## The maximum shift of a host atom and gap between filled and empty levels of point defects in crystals that contain zirconium

For 10 point defects in crystals that contain zirconium, the maximum shift of a host atom and gap between filled and empty levels were calculated with PBEsol, using VASP. The table collects the results.

```
crystal      crystal structure                                                      defect  max. shift of a host atom (Å)  gap between filled and empty levels (eV)
Mg4ZrTiO8                 C2/m                  Mg vacancy (4-fold site), cell of 27 atoms                           0.23                                     0.000
ZrSiTe                  P4/nmm                           Te interstitial, cell of 25 atoms                           2.21                                     0.000
Zr2Sn2Se3S5                 Cm  Se-on-Sn antisite (next to 4 S and 2 Se), cell of 24 atoms                           0.21                                     0.029
ZrZnO3                     R3c                         Zr-on-Zn antisite, cell of 40 atoms                           0.10                                     0.056
ZrSnSe2S2                   Cm           Sn-on-Zr antisite (site 2 of 2), cell of 24 atoms                           0.19                                     0.065
ZrHf3O8                  P-42m                  Hf vacancy (site 2 of 2), cell of 23 atoms                           0.26                                     0.145
ZrTi3O8                     Pm                   O vacancy (site 6 of 8), cell of 23 atoms                           0.40                                     0.159
ZrTiPb2O6                 Pmm2                           Ti interstitial, cell of 31 atoms                           0.91                                     0.225
ZrMnO3                     R3c                           He interstitial, cell of 41 atoms                           0.15                                     1.616
ZrHfTiGeO8                 I-4                  O vacancy (next to 1 Ge), cell of 23 atoms                           0.32                                     2.065
```

Knowing the maximum shift of a host atom of a crystal here says little about its gap between filled and empty levels.